Calculated values of maximum gap near the Fermi level, distance to the site's neighbours and substitution energy for a set of carbon-doped crystals that contain nitrogen

This table collects 9 carbon-doped crystals that contain nitrogen. Their maximum gap near the Fermi level, distance to the site's neighbours and substitution energy were calculated with VASP at the PBE level.

| crystal | crystal structure | defect | max. gap near the Fermi level (eV) | mean distance to neighbours (Å) | substitution energy (eV) |
|---|---|---|---|---|---|
| GaN | wurtzite | C-doped, cell of 36 atoms | 1.593 | 1.97 | 3.4 |
| GaAl3N4 | Pm | C-doped, cell of 32 atoms | 2.733 | 1.98 | 4.4 |
| Hf2SN2 | P6_3/mmc | C-doped, cell of 30 atoms | 0.734 | 2.17 | 3.9 |
| Zr3Sn3N8 | R-3m | C-doped, cell of 28 atoms | 1.312 | 2.23 | 3.2 |
| AlN | P6_3/mmc | C-doped, cell of 32 atoms | 2.909 | 2.02 | 4.2 |
| Al2GaIn2N5 | R3m | C-doped, cell of 30 atoms | 0.823 | 2.05 | 2.9 |
| BN | wurtzite | C-doped, cell of 36 atoms | 4.693 | 1.59 | 4.2 |
| B2PN | Cm | C-doped, cell of 24 atoms | 0.244 | 1.66 | 1.1 |
| Sc2InN3 | I4/mmm | C-doped, cell of 30 atoms | 0.268 | 2.30 | 3.2 |

Looking at substitution energy and maximum gap near the Fermi level side by side, most crystals with a higher substitution energy also show a larger maximum gap near the Fermi level. The trend does not hold for C-doped Hf2SN2 and C-doped Zr3Sn3N8. C-doped Hf2SN2 has a higher substitution energy than C-doped Zr3Sn3N8 (3.9 eV and 3.2 eV). Its maximum gap near the Fermi level of 0.734 eV is still smaller than the 1.312 eV of C-doped Zr3Sn3N8. These are neutral defects, and the energies assume atoms are exchanged with the pure elements.